### Table of change in volume per atom, substitution energy and distance to the site's neighbours for point defects in crystals that contain germanium

The table lists the change in volume per atom, substitution energy and distance to the site's neighbours of 11 point defects in crystals that contain germanium, calculated with MACE-MPA-0 in MACE.

| crystal | crystal structure | defect | change in volume (%) | substitution energy (eV) | mean distance to neighbours (Å) |
|---|---|---|---|---|---|
| Si3Ge3N8 | Cc | Al-doped, cell of 28 atoms | -0.190 | -2.1 | 1.85 |
| Ti2Zn3Ge3 | C2/m | Ga-doped, cell of 24 atoms | 0.256 | -0.3 | 2.83 |
| Nb3Ge | Pm-3n | As-doped, cell of 32 atoms | 0.146 | -0.3 | 2.89 |
| Si3Ge5Sn2 | I-4m2 | Al-doped, cell of 30 atoms | 0.905 | -0.1 | 2.51 |
| SiGe4 | I-4m2 | P-doped, cell of 30 atoms | -0.621 | 0.0 | 2.42 |
| Ge3N4 | I-43d | Sn-doped, cell of 28 atoms | 2.483 | 0.7 | 2.06 |
| SiGe5N8 | Cc | S-doped, cell of 28 atoms | 2.166 | 1.0 | 2.29 |
| HfGe2N4 | Cc | C-doped, cell of 28 atoms | 0.290 | 1.7 | 1.94 |
| Ga4GeO8 | C2/m | Zn-doped, cell of 26 atoms | 0.857 | 2.6 | 2.10 |
| Ca3GeO | Pm-3m | S-doped, cell of 40 atoms | 3.598 | 3.9 | 2.58 |
| Si5GeN8 | I-4 | Bi-doped, cell of 56 atoms | 3.150 | 5.7 | 2.20 |

S-doped Ca3GeO has the largest change in volume per atom in the table, 3.598 %, and P-doped SiGe4 the smallest, -0.621 %. Most crystals with a larger change in volume per atom also show a higher substitution energy. The tendency does not hold for Sn-doped Ge3N4 and Zn-doped Ga4GeO8. Although Sn-doped Ge3N4 has the larger change in volume per atom, 2.483 % against 0.857 %, its substitution energy of 0.7 eV is lower than the 2.6 eV of Zn-doped Ga4GeO8.

Defect energies are for neutral defects, with atoms exchanged with the pure elements.